Table of formation energy, density and minimum optical phonon frequency: crystals that contain iron

The table gives formation energy, density and minimum optical phonon frequency for 21 crystals that contain iron, calculated with SevenNet-0 in SevenNet. The mean atomic masses are fixed by the formulas and were not calculated.

| crystal | mean atomic mass (u) | formation energy (eV/atom) | density (g/cm³) | min. optical phonon at Γ (cm⁻¹) |
|---|---|---|---|---|
| FePt2Ir (Heusler) | 160 | 0.09 | 18.105 | 108 |
| MnFeCo2Pt4 (Pmm2) | 126 | −0.15 | 15.139 | 50 |
| Mn2Fe2Co3Pt7 (P4mm) | 126 | −0.10 | 15.206 | 27 |
| FePt (P4/mmm) | 125 | −0.23 | 14.827 | 98 |
| FeCoPtRh (Pmmm) | 103 | −0.12 | 13.004 | 81 |
| TaFe8W3 (P3m1) | 98 | −0.18 | 13.208 | 79 |
| TaFe2 (cubic Laves) | 98 | −0.26 | 12.438 | 84 |
| FeNi2Pt (P2/m) | 92 | −0.04 | 12.300 | 57 |
| CrFe8W3 (P3m1) | 88 | −0.11 | 12.096 | 80 |
| La3Fe4Os4B6 (Fmm2) | 86 | −0.40 | 10.746 | 59 |
| MnFeCo5Pt (Pmmm) | 75 | −0.04 | 10.752 | 67 |
| FePI (Pmn2_1) | 71 | −0.11 | 6.493 | 84 |
| Fe2Ru (Fmmm) | 71 | 0.17 | 9.778 | 74 |
| Fe2CoPd (P-6m2) | 69 | −0.01 | 8.616 | 42 |
| FeCo3 (C2/m) | 58 | −0.03 | 8.728 | 111 |
| FeCoNi2 (Pmmm) | 58 | −0.01 | 8.772 | 107 |
| Fe3Co7 (Amm2) | 58 | −0.02 | 8.766 | 64 |
| FeNi3 (Cu3Au type) | 58 | −0.04 | 8.721 | 193 |
| Fe5Ni (Cmmm) | 56 | 0.01 | 8.208 | 40 |
| FeNiB (Ima2) | 42 | −0.29 | 7.840 | −259 |
| Ca2MnFeSi2 (P-4m2) | 41 | −0.40 | 3.508 | 136 |

Of all entries, FeNi3 has the highest minimum optical phonon frequency (193 cm⁻¹) and FeNiB the lowest (−259 cm⁻¹). No clear link between minimum optical phonon frequency and mean atomic mass appears here.

The table lists some phonon frequencies as negative. These are imaginary frequencies and show that this form of the structure is not stable.